**Calculated degree of spin polarisation near the Fermi level, mean nearest-neighbour distance and density of states near the Fermi level of crystals of two elements**

In the table, calculated values of the degree of spin polarisation near the Fermi level, mean nearest-neighbour distance and density of states near the Fermi level are given for 20 crystals of two elements. The calculations were performed with GPAW 26.7.0 at the PBEsol level. The mean atomic mass is not a result of the calculations but follows directly from the chemical formula.

| crystal | degree of spin polarisation (%) | mean nearest-neighbour distance (Å) | mean atomic mass (u) | DOS within 0.2 eV of the Fermi level (states/eV per atom) |
|---|---|---|---|---|
| V3Al (Pm-3n) | 1.51 | 2.45 | 45 | 1.9 |
| IrRu (Cmmm) | 20.63 | 2.66 | 147 | 1.6 |
| CoPt3 (Cu3Au type) | 40.50 | 2.71 | 161 | 1.4 |
| SrNi5 (P6/mmm) | 49.23 | 2.49 | 64 | 1.2 |
| Co3N (P6_322) | 44.04 | 1.86 | 48 | 1.2 |
| CoNi2 (CdI2 type) | 72.88 | 2.45 | 59 | 1.2 |
| NiCu (P3m1) | 61.99 | 2.46 | 61 | 1.1 |
| ZnCo (WC type) | 60.36 | 2.53 | 62 | 1.1 |
| GaFe3 (I4/mmm) | 33.08 | 2.47 | 59 | 1.1 |
| CoNi (R-3m) | 70.30 | 2.45 | 59 | 1.1 |
| CrFe3 (P4/mmm) | 35.78 | 2.43 | 55 | 1.0 |
| CoPt (NiAs type) | 64.19 | 2.62 | 127 | 1.0 |
| CoAg3 (Pmmm) | 70.96 | 2.72 | 96 | 1.0 |
| Fe2As (P4/nmm) | 73.49 | 2.37 | 62 | 1.0 |
| Fe7Co (Cmmm) | 21.23 | 2.42 | 56 | 0.9 |
| MnAs (zinc blende) | 4.58 | 2.38 | 65 | 0.8 |
| TiZn2 (cubic Laves) | 24.29 | 2.63 | 60 | 0.8 |
| CoPb (CsCl type) | 23.30 | 2.81 | 133 | 0.8 |
| CoSi (Pmmn) | 9.93 | 2.33 | 44 | 0.7 |
| Cr3Se4 (C2/m) | 17.13 | 2.50 | 67 | 0.4 |

For the crystals listed, the density of states near the Fermi level does not follow the degree of spin polarisation near the Fermi level in any evident way. When the crystals are divided according to whether they contain nickel, mean degrees of spin polarisation near the Fermi level of 63.60 % (for the 4 that do) and 34.06 % (for the others) are found.